# Lattice parameter a and elastic constant C11 of crystals with the spinel structure that contain oxygen from calculation

For 9 crystals with the spinel structure that contain oxygen, the following table gives the lattice parameter a and elastic constant C11. These values come from calculations with PET-OMat-S, carried out in UPET 0.3.1.

| crystal | a (Å) | C11 (GPa) |
|---|---|---|
| Ag2WO4 | 9.521 | 62.51 |
| Mg2TiO4 | 8.469 | 227.05 |
| TiNi2O4 | 8.413 | 261.18 |
| ZnAl2O4 | 8.178 | 282.95 |
| Mn2SiO4 | 8.473 | 248.48 |
| ZrFe2O4 | 8.892 | 179.77 |
| HfFe2O4 | 8.864 | 174.27 |
| K2WO4 | 10.148 | 68.94 |
| Rb2WO4 | 10.538 | 64.11 |

ZnAl2O4 stands out with an elastic constant C11 of 282.95 GPa, the highest in the table, while the elastic constant C11 of Ag2WO4, at 62.51 GPa, is the lowest. A general trend links the two properties, in that a higher elastic constant C11 usually comes with a smaller lattice parameter a. Mn2SiO4 and Mg2TiO4 run against this tendency. Mn2SiO4 has the higher elastic constant C11 (248.48 GPa against 227.05 GPa), while its lattice parameter a of 8.473 Å is larger than the 8.469 Å of Mg2TiO4.